Calculated density, formation energy and band gap for crystals that contain magnesium

For 14 crystals that contain magnesium, we calculated the density, formation energy and band gap with PBEsol in GPAW 26.7.0, and the results are gathered in the table below.

| crystal | structure | density (g/cm³) | formation energy (eV/atom) | band gap (eV) |
|---|---|---|---|---|
| MgCdCl4 | I-4 | 2.64 | −1.44 | 4.0 |
| Mg6TeSeS4 | R3 | 2.70 | −1.27 | 2.6 |
| Mg3ZnSe2S2 | Fmm2 | 3.20 | −1.16 | 2.4 |
| MgCd2SeS2 | Imm2 | 4.34 | −0.85 | 1.5 |
| RbMgSb | P4/nmm | 3.88 | −0.59 | 1.1 |
| MgTiBi2S6 | R3 | 5.12 | −0.85 | 0.8 |
| MgSnH3 | Cmcm | 4.03 | 0.24 | 0.0 |
| Mg2ZnCu3S6 | P2/m | 4.41 | −0.63 | 0.0 |
| MgV3Cu3Pd | P4mm | 7.39 | 0.07 | 0.0 |
| Mg3Cu3Bi4 | P-43m | 6.99 | 0.13 | 0.0 |
| MgB12C2 | R-3m | 2.57 | −0.03 | 0.0 |
| MgAu | CsCl type | 10.60 | −0.62 | 0.0 |
| Mg3Cu3Sb4 | P-43m | 5.24 | −0.02 | 0.0 |
| Mg2ScTa | Pmm2 | 5.67 | 0.26 | 0.0 |

Crystals with a higher formation energy mostly have a smaller band gap, although this is a tendency rather than a strict rule. Compare RbMgSb with Mg2ZnCu3S6. Although the formation energy of RbMgSb (−0.59 eV/atom) is higher than that of Mg2ZnCu3S6 (−0.63 eV/atom), the band gap of RbMgSb (1.1 eV) is larger than that of Mg2ZnCu3S6 (0.0 eV).